# Distance to the site's neighbours, substitution energy, maximum gap near the Fermi level and change in volume per atom of cadmium-doped crystals

The values in the following table are distance to the site's neighbours, substitution energy, maximum gap near the Fermi level and change in volume per atom for 8 cadmium-doped crystals, all computed with r2SCAN+D3(BJ) in the unnamed code.

```
crystal	crystal structure	defect	mean distance to neighbours (Å)	substitution energy (eV)	max. gap near the Fermi level (eV)	change in volume (%)
ZnSnAs2	I-42d	Cd-doped, cell of 32 atoms	2.5997	0.4	0.33	1.466
InSe	R3m	Cd-doped, cell of 28 atoms	2.6832	0.9	0.62	-0.778
GaIn3Te2Se2	P3m1	Cd-doped, cell of 32 atoms	2.7858	0.8	0.67	-1.100
GaIn2Se3	P1	Cd-doped, cell of 36 atoms	2.6605	0.9	0.78	0.220
GaIn3AsP3	Cm	Cd-doped, cell of 32 atoms	2.5392	1.1	0.85	-0.212
InS	Pnnm	Cd-doped, cell of 32 atoms	2.6469	1.2	1.02	-3.076
GaS	R-3m	Cd-doped, cell of 28 atoms	2.5270	1.3	1.73	0.581
LiTaO3	R3c	Cd-doped, cell of 40 atoms	2.3398	4.3	3.96	3.365
```

Of all entries, Cd-doped LiTaO3 shows the largest maximum gap near the Fermi level (3.96 eV) and Cd-doped ZnSnAs2 the smallest (0.33 eV). Crystals with a higher substitution energy tend to have a larger maximum gap near the Fermi level as well, though not in every case. For Cd-doped InSe and Cd-doped GaIn3Te2Se2 the order is different: Cd-doped InSe has the higher substitution energy (0.9 eV versus 0.8 eV), while its maximum gap near the Fermi level (0.62 eV) is smaller than that of Cd-doped GaIn3Te2Se2 (0.67 eV). Among the 5 crystals that contain indium, the mean maximum gap near the Fermi level is 0.79 eV, compared with 2.01 eV for the remaining ones.

The energies listed are for neutral defects, where atoms are exchanged with the pure elements.